Calculated longitudinal speed of sound and minimum optical phonon frequency for crystals of the NiAs type

We calculated longitudinal speed of sound and minimum optical phonon frequency for 13 crystals of the NiAs type with MACE-MPA-0, using MACE. The table gives the results.

| crystal | longitudinal speed of sound (km/s) | min. optical phonon at Γ (cm⁻¹) |
|---|---|---|
| FePd | 5.09 | 64 |
| PdSb | 3.92 | 72 |
| TaN | 6.12 | 107 |
| SmY | 3.51 | 49 |
| NiPd | 5.10 | 71 |
| NbN | 8.68 | 189 |
| NiTe | 4.12 | 83 |
| PtBi | 3.11 | 60 |
| AlCu | 5.86 | 143 |
| NiSb | 4.68 | 121 |
| PtPb | 2.83 | 66 |
| NiS | 5.56 | 72 |
| PtSb | 3.63 | 49 |

Replacing one element by the next in its group lowers the minimum optical phonon frequency each time: NiSb 121 cm⁻¹, PdSb 72 cm⁻¹, PtSb 49 cm⁻¹. In most cases, the minimum optical phonon frequency increases as the longitudinal speed of sound does. An exception: the longitudinal speed of sound of FePd is higher than that of PdSb (5.09 km/s against 3.92 km/s), whereas its minimum optical phonon frequency is lower (64 cm⁻¹ against 72 cm⁻¹). The 3 crystals that contain platinum have a mean minimum optical phonon frequency of 58 cm⁻¹, the others one of 97 cm⁻¹.